# Elemental crystals: transverse speed of sound, Fermi velocity and volume per atom

The table lists transverse speed of sound, Fermi velocity and volume per atom for 13 elemental crystals. All values were calculated with LDA in CP2K. With LDA, volumes tend to come out slightly too small. Densities are then slightly too high.

| crystal | transverse speed of sound (km/s) | mean Fermi velocity (×10⁵ m/s) | volume per atom (Å³) |
|---|---|---|---|
| Ti (fcc) | 2.5 | 3.780 | 16.113 |
| Co (fcc) | 3.5 | 3.947 | 10.189 |
| Co (hcp) | 3.6 | 3.954 | 10.121 |
| Fe (bcc) | 3.5 | 4.210 | 10.610 |
| Mn (fcc) | 4.0 | 4.303 | 10.081 |
| Cr (bcc) | 4.1 | 5.611 | 10.822 |
| Mo (bcc) | 3.5 | 8.263 | 15.105 |
| Cu (fcc) | 2.5 | 11.298 | 11.114 |
| Ag (hcp) | 1.9 | 13.017 | 16.364 |
| Ag (fcc) | 1.9 | 14.447 | 16.295 |
| Ge (Pm-3m) | 2.1 | 14.605 | 18.460 |
| As (bcc) | 2.2 | 15.026 | 17.852 |
| Al (hcp) | 2.6 | 15.259 | 15.786 |

There is a tendency here. A larger volume per atom mostly means a lower transverse speed of sound. Cr and Co (fcc) are one exception. The volume per atom of Cr is larger (10.822 Å³ against 10.189 Å³). But its transverse speed of sound is higher (4.1 km/s against 3.5 km/s).